### Density, formation energy, effective electron mass and minimum direct gap across a set of crystals that contain zinc

For 10 crystals that contain zinc, we collect here the density, formation energy, effective electron mass and minimum direct gap as calculated with r2SCAN using VASP.

| crystal | density (g/cm³) | formation energy (eV/atom) | electron mass (mₑ) | minimum direct gap (eV) |
|---|---|---|---|---|
| Zn4HgTe5 (R3m) | 6.115 | −0.48 | 0.083 | 0.86 |
| ZnCu2SiSe3S (P1) | 5.010 | −0.54 | 0.160 | 1.34 |
| Mg3Zn2CdSe6 (P3m1) | 4.296 | −1.12 | 0.158 | 1.83 |
| ZnCdSnO3 (Pmm2) | 5.493 | −1.23 | 0.397 | 1.04 |
| MgZnS2 (Cm) | 3.033 | −1.31 | 0.243 | 3.44 |
| ZnGe2SnO7 (C2) | 5.427 | −1.79 | 0.276 | 2.95 |
| CaZn3O4 (R-3m) | 5.832 | −1.93 | 0.270 | 2.28 |
| MgZn3O4 (Pm) | 4.987 | −1.97 | 0.241 | 1.63 |
| Mg2ZnO3 (P-6m2) | 4.046 | −2.52 | 0.330 | 2.98 |
| LiZnF3 (Pnma) | 4.227 | −2.82 | 0.555 | 4.86 |

Broadly, crystals with a higher density tend to have a smaller minimum direct gap. Still, there are departures from the trend, such as CaZn3O4 and ZnCu2SiSe3S. Here CaZn3O4 has the higher density, at 5.832 g/cm³ against 5.010 g/cm³, while its minimum direct gap is larger, at 2.28 eV against 1.34 eV. Taken as a group, the 4 crystals that contain magnesium show a mean density of 4.091 g/cm³. For the remaining crystals the mean is 5.351 g/cm³.